Here are density of states near the Fermi level and net spin moment per atom for 7 crystals of four elements. None of these are measured. They were calculated with PBE in the unnamed code. Before these calculations, the structures had been relaxed with PBEsol.

| crystal | DOS within 0.2 eV of the Fermi level (states/eV per atom) | net moment per atom (μB) |
|---|---|---|
| MnGaFeAs (P2_1) | 0.625 | 0.76 |
| FeCo3Ni3Pt (Pmm2) | 0.992 | 1.26 |
| Co2Pt2SiGe (P-6m2) | 0.659 | 0.32 |
| Co2Pt2GePb (P-6m2) | 0.762 | 0.49 |
| FeCo3Ni3Pt (P-4m2) | 0.986 | 1.24 |
| GaCo2Pt2Ge (P-6m2) | 0.842 | 0.40 |
| TaV2CrC4 (C2/m) | 0.461 | 0.15 |

As a rule, a higher density of states near the Fermi level comes with a larger net spin moment per atom. The rule is not strict. GaCo2Pt2Ge and MnGaFeAs are one exception. The density of states near the Fermi level of GaCo2Pt2Ge is higher (0.842 states/eV per atom against 0.625 states/eV per atom). But its net spin moment per atom is smaller (0.40 μB against 0.76 μB). The density of states near the Fermi level ranges from 0.461 states/eV per atom for TaV2CrC4 to 0.992 states/eV per atom for FeCo3Ni3Pt (Pmm2). Split the table in two. The 3 crystals that contain iron have a mean density of states near the Fermi level of 0.868 states/eV per atom. The rest have a mean of 0.681 states/eV per atom.